Maximum gap near the Fermi level and defect formation energy across point defects in crystals that contain tin

The table below lists maximum gap near the Fermi level and defect formation energy for 8 point defects in crystals that contain tin. All values are calculated, using PBE in GPAW 26.7.0.

```
crystal     crystal structure                                     defect  max. gap near the Fermi level (eV)  defect formation energy (eV)
Si3GeSn2N8                 Pm  N vacancy (site 8 of 8), cell of 27 atoms                                1.21                         4.511
Ba2ZrSnO6               Fm-3m                O vacancy, cell of 39 atoms                                2.36                         4.490
Ge3SnO8                  Cmmm  O vacancy (site 2 of 3), cell of 23 atoms                                0.69                         4.081
Si2GeSnO8                  C2  O vacancy (site 2 of 4), cell of 23 atoms                                3.37                         3.223
K2SnAs2S6                 P-3               As vacancy, cell of 32 atoms                                0.71                         1.457
ZnSnN2                    R3m        Zn-on-Sn antisite, cell of 28 atoms                                0.24                         0.945
SiGeSn2O8                Cmmm           H interstitial, cell of 25 atoms                                1.20                         0.914
CdSnF6                    R-3          Sn interstitial, cell of 33 atoms                                1.85                         0.567
```

The maximum gap near the Fermi level ranges from 0.24 eV for the Zn-on-Sn antisite in ZnSnN2 to 3.37 eV for the O vacancy in Si2GeSnO8. I looked for a relation between defect formation energy and maximum gap near the Fermi level. In this table there isn't a clear one. The mean maximum gap near the Fermi level is 1.91 eV for the 4 crystals that contain oxygen. For all others it is 1.00 eV. The defect energies assume neutral defects. Atoms are exchanged with the pure elements.